This table holds calculated elastic constant C12, elastic constant C11, shear modulus and mean nearest-neighbour distance for 7 crystals that contain selenium, obtained with CHGNet 0.3.0+D3(BJ) in the chgnet package.

| crystal | structure | C12 (GPa) | C11 (GPa) | shear modulus (GPa) | mean nearest-neighbour distance (Å) |
|---|---|---|---|---|---|
| Zn2SeS | R3m | 69.2 | 107.0 | 14.8 | 2.36 |
| Al2SeS | P-3m1 | 54.0 | 92.7 | 16.8 | 2.38 |
| MgZnSeS | P3m1 | 50.5 | 73.2 | 10.3 | 2.38 |
| Hg2SeS | R3m | 46.0 | 68.5 | 9.1 | 2.59 |
| ZnCdSeS | P3m1 | 44.5 | 78.2 | 14.1 | 2.41 |
| Mg2SeS | R3m | 38.7 | 48.6 | 4.9 | 2.46 |
| HfSe2 | CdI2 type | 20.4 | 55.1 | 11.0 | 2.66 |

For shear modulus, the extremes were Al2SeS at 16.8 GPa and Mg2SeS at 4.9 GPa. Crystals with a higher elastic constant C11 mostly had a higher shear modulus as well. Zn2SeS and Al2SeS went against this. Zn2SeS had the higher elastic constant C11, 107.0 GPa against 92.7 GPa, but its shear modulus, 14.8 GPa, was lower than the 16.8 GPa of Al2SeS.